# Crystals of four elements: calculated maximum atomic spin moment and band gap on the k-point mesh

Below we give the maximum atomic spin moment and band gap on the k-point mesh for 6 crystals of four elements, as calculated with r2SCAN in VASP. Before computing these values, we optimize the structures with PBE+U. Gaps under 0.1 eV are given as zero. We derive the mean atomic mass from each formula, independently of the calculations.

| crystal | structure | max. spin moment of an atom (μB) | gap on the k-point mesh (eV) | mean atomic mass (u) |
|---|---|---|---|---|
| NaLi2MnF6 | P2_1/c | 3.8 | 1.5 | 20.6 |
| Zn2CrP2O9 | C2 | 2.1 | 0.7 | 27.8 |
| CrFeAgF6 | P4_2nm | 3.7 | 0.6 | 36.6 |
| Rb2K2Mn3O6 | C2/m | 3.5 | 0.0 | 39.2 |
| Ca2VInO5 | Ima2 | 1.8 | 0.0 | 36.2 |
| Sr4V2Mn2O9 | Fmmm | 4.0 | 0.0 | 41.5 |

The band gap on the k-point mesh and the mean atomic mass run in opposite directions: where the band gap on the k-point mesh is larger, the mean atomic mass is usually lower. The trend does not hold for CrFeAgF6 and Ca2VInO5. Although the band gap on the k-point mesh of CrFeAgF6 is larger (0.6 eV against 0.0 eV), its mean atomic mass is higher (36.6 u against 36.2 u).